# Calculated formation energy and density of crystals of space group P-6m2

Calculated formation energy and density (method rVV10, code VASP) are tabulated for 11 crystals of space group P-6m2.

\begin{tabular}{lrr}
\hline
crystal & formation energy (eV/atom) & density (g/cm³) \\
\hline
AlN & -1.096 & 2.65 \\
ScB2N3 & -0.365 & 2.91 \\
VBN2 & 0.028 & 3.16 \\
LuMg6Sc & -0.028 & 3.26 \\
BeHgS2 & -0.391 & 5.60 \\
ZrNbTe2S2 & -0.824 & 5.72 \\
Ti3WTe8 & -0.379 & 6.62 \\
Zr3WTe8 & -0.497 & 6.68 \\
WMo3Te8 & -0.120 & 7.72 \\
PtMoTe4 & -0.077 & 8.16 \\
W3MoO8 & -2.016 & 9.13 \\
\hline
\end{tabular}

In the table, AlN has the lowest density, 2.65 g/cm³, and W3MoO8 the highest, 9.13 g/cm³. No systematic dependence of the density on the formation energy is apparent. Splitting the table into the 3 crystals that contain molybdenum and the rest gives mean densities of 8.34 g/cm³ and 4.58 g/cm³.